## Crystals of the NiAs type: lattice parameter c and maximum atomic spin moment

The table below lists 6 crystals of the NiAs type. For each crystal it gives the lattice parameter c and maximum atomic spin moment. All values were calculated with PBE in VASP.

```
crystal   c (Å)  max. spin moment of an atom (μB)
CrSe     6.1160                               3.6
CrSb     5.8598                               2.8
FeN      4.9952                               1.6
ZnCo     8.3494                               1.4
FeSi     7.0001                               0.9
CoSe     5.2173                               0.8
```

Next, compare the maximum atomic spin moment with the lattice parameter c. In this table, the two show no clear relation. Which crystal has the largest maximum atomic spin moment? The answer is CrSe, with 3.6 μB. The smallest maximum atomic spin moment is found for CoSe, with 0.8 μB.